## Maximum shift of a host atom and outward shift of the neighbours in selenium vacancies

Here we compare 10 selenium vacancies. We calculate their maximum shift of a host atom and outward shift of the neighbours with Stillinger-Weber, using LAMMPS.

| crystal | crystal structure | defect | max. shift of a host atom (Å) | mean outward shift of neighbours (Å) |
|---|---|---|---|---|
| CdSe | zinc blende | Se vacancy, cell of 31 atoms | 0.000 | 0.00 |
| Zn4CdSe5 | R3m | Se vacancy (site 3 of 5), cell of 29 atoms | 0.028 | 0.02 |
| Zn4SeS3 | P-43m | Se vacancy, cell of 31 atoms | 0.070 | -0.07 |
| Zn3SeS2 | P3m1 | Se vacancy (site 1 of 2), cell of 35 atoms | 0.100 | -0.07 |
| Zn2Hg2SeS3 | Pmm2 | Se vacancy, cell of 31 atoms | 0.132 | -0.06 |
| Zn2Cd2SeS3 | P3m1 | Se vacancy (next to 4 Cd), cell of 47 atoms | 0.306 | -0.23 |
| Zn3CdSeS3 | P3m1 | Se vacancy, cell of 31 atoms | 0.327 | -0.22 |
| Zn2HgSeS2 | P3m1 | Se vacancy (next to 1 Hg and 3 Zn), cell of 35 atoms | 1.429 | -0.45 |
| CdHgTeSe | P3m1 | Se vacancy, cell of 35 atoms | 1.608 | -0.43 |
| ZnHgSeS | R3m | Se vacancy, cell of 27 atoms | 2.494 | -0.60 |

Crystals with a larger outward shift of the neighbours mostly have a smaller maximum shift of a host atom. The Se vacancy in Zn2Hg2SeS3 and the Se vacancy in Zn4SeS3 break the tendency. The outward shift of the neighbours is larger for the Se vacancy in Zn2Hg2SeS3 (-0.06 Å, against -0.07 Å), while the maximum shift of a host atom is larger for the Se vacancy in Zn2Hg2SeS3 (0.132 Å, against 0.070 Å).

Splitting the table, we find a mean outward shift of the neighbours of -0.39 Å among the 4 crystals that contain mercury and -0.10 Å among the remaining ones. Of all entries, the Se vacancy in Zn4CdSe5 shows the largest outward shift of the neighbours (0.02 Å), while the Se vacancy in ZnHgSeS shows the smallest outward shift of the neighbours (-0.60 Å).